Calculated minimum direct gaps for crystals of space group P-3m1

Calculations with PBE in SIESTA 5.4.2 give the minimum direct gaps of 18 crystals of space group P-3m1. The table collects the results. A prior relaxation with PBEsol provided the crystal structures. Unlike the other columns, the mean atomic mass requires no calculation. The formula determines it.

| crystal | mean atomic mass (u) | minimum direct gap (eV) |
|---|---|---|
| Mg5ZnO6 | 23.57 | 3.6 |
| Mg2ZnO3 | 27.00 | 3.3 |
| ScAl2InO6 | 30.97 | 3.2 |
| Sc2GaN3 | 33.61 | 2.0 |
| ScGa2InO6 | 39.52 | 2.4 |
| HfTi2O6 | 41.14 | 1.8 |
| LaYSc2O6 | 41.37 | 3.3 |
| LuScGa2O6 | 45.54 | 2.8 |
| GaInCu2O4 | 46.95 | 1.0 |
| LaAl2BiO6 | 49.78 | 2.6 |
| LaSc2BiO6 | 53.38 | 2.2 |
| Hf2TiO6 | 55.65 | 2.0 |
| Hf2GeO6 | 58.40 | 2.3 |
| ZrHf2O6 | 60.47 | 3.7 |
| LuGa2BiO6 | 61.94 | 2.3 |
| LuYO3 | 62.37 | 4.3 |
| Hf2SnO6 | 63.52 | 3.1 |
| CaMg2Sb2 | 66.44 | 1.4 |

The minimum direct gap reaches its maximum for LuYO3 and its minimum for GaInCu2O4. The two values are 4.3 eV and 1.0 eV. In this table, the mean atomic mass and the minimum direct gap show no clear relation. A similar mean atomic mass does not imply a similar minimum direct gap. For HfTi2O6 the values are 41.14 u and 1.8 eV. For LaYSc2O6 they are 41.37 u and 3.3 eV.